The following table gathers 11 crystals of space group P-4m2. For each of them, the volume per atom and band gap were obtained by calculation with r2SCAN in GPAW 26.7.0.

| crystal | volume per atom (Å³) | band gap (eV) |
|---|---|---|
| ScTaO4 | 10.525 | 3.1 |
| YTaO4 | 11.377 | 2.9 |
| LaTaO4 | 12.560 | 2.4 |
| Zn3CdO4 | 12.755 | 0.6 |
| GaInN2 | 13.506 | 0.7 |
| In3BP2N2 | 16.748 | 0.0 |
| Ta2Fe2BiSb | 17.841 | 1.1 |
| ZrTiPd2Sn2 | 20.539 | 0.6 |
| SiGe7 | 22.520 | 0.5 |
| SiGe2Pb | 25.968 | 0.0 |
| LaCeCd3Pb3 | 27.030 | 0.0 |

Along the series ScTaO4 3.1 eV, YTaO4 2.9 eV, LaTaO4 2.4 eV, in which a single element moves down its group, the band gap goes down with every step. As a broad tendency, the crystals with the larger band gap are those with the smaller volume per atom, but the tendency admits exceptions. Ta2Fe2BiSb is an exception: its band gap is larger than that of Zn3CdO4 (1.1 eV against 0.6 eV), yet its volume per atom is larger, 17.841 Å³ against 12.755 Å³. If we separate the 4 crystals that contain tantalum from the rest, the mean band gap is 2.4 eV in the first group and 0.3 eV in the second.